The table lists the mean nearest-neighbour distances of 9 crystals of space group Pmm2 that contain nitrogen, calculated with MACE-MPA-0+D3(BJ) in MACE. Unlike the other columns, the mean atomic mass is fixed by the formula alone.

```
crystal,mean nearest-neighbour distance (Å),mean atomic mass (u)
HfTiBr2N2,2.26,69
InB3PN3,1.58,28
Sc2AlInN4,2.16,36
GaBN2,1.56,27
GaB3PN3,1.54,22
AlB3PN3,1.54,17
ScNbBr2N2,2.27,54
Sc3InN4,2.13,38
InB3AsN3,1.55,33
```

The mean nearest-neighbour distance and the mean atomic mass tend to rise together. Where the mean nearest-neighbour distance is larger, the mean atomic mass is mostly higher. One exception is InB3PN3 against InB3AsN3: InB3PN3 has the larger mean nearest-neighbour distance (1.58 Å against 1.55 Å), yet its mean atomic mass is lower (28 u against 33 u).